Young's modulus, maximum zone-centre phonon frequency without LO shift and Debye temperature of crystals of space group Pm

The table below lists the Young's modulus, maximum zone-centre phonon frequency without LO shift and Debye temperature of 16 crystals of space group Pm, all calculated with MACE-MPA-0 in MACE.

| crystal | Young's modulus (GPa) | max. phonon at Γ, no LO shift (cm⁻¹) | elastic Debye temperature (K) |
|---|---|---|---|
| Zn3Ag3GeSn | 20.73 | 147 | 121.40 |
| Cd8Te3Se2S3 | 37.55 | 247 | 175.21 |
| ZnCd2HgSe4 | 40.53 | 185 | 175.63 |
| MgCd5Se3S3 | 38.81 | 312 | 195.39 |
| HfPt7Si8 | 144.47 | 378 | 285.29 |
| Pd3PtSi2Ge2 | 133.18 | 314 | 304.64 |
| Cu3AgRh2 | 147.57 | 213 | 325.86 |
| HfTi2IrSi4 | 145.29 | 354 | 354.63 |
| Ni3IrSiGe3 | 159.71 | 307 | 356.99 |
| Zr2TiNiSi4 | 104.09 | 362 | 357.98 |
| Co3NiGe2 | 195.64 | 283 | 419.58 |
| Zr2TiWSi4 | 226.73 | 381 | 476.99 |
| NiPdRu2Si4 | 223.88 | 376 | 480.41 |
| Al3CoNiCu | 183.31 | 350 | 495.86 |
| FeCo2NiB4 | 316.78 | 671 | 683.81 |
| YSc4InN6 | 310.50 | 615 | 704.32 |

There is a general tendency for the maximum zone-centre phonon frequency without LO shift to be higher in crystals whose Debye temperature is higher. Exceptions exist. Take Co3NiGe2: its Debye temperature, 419.58 K, is higher than that of HfPt7Si8, 285.29 K. Yet its maximum zone-centre phonon frequency without LO shift, 283 cm⁻¹, is lower than that of HfPt7Si8, 378 cm⁻¹. Another pair that does not follow the trend is Cu3AgRh2 and MgCd5Se3S3. The higher Debye temperature belongs to Cu3AgRh2, 325.86 K against 195.39 K, but Cu3AgRh2 has the lower maximum zone-centre phonon frequency without LO shift, 213 cm⁻¹ against 312 cm⁻¹. The table spans maximum zone-centre phonon frequency without LO shift values from 147 cm⁻¹ for Zn3Ag3GeSn up to 671 cm⁻¹ for FeCo2NiB4.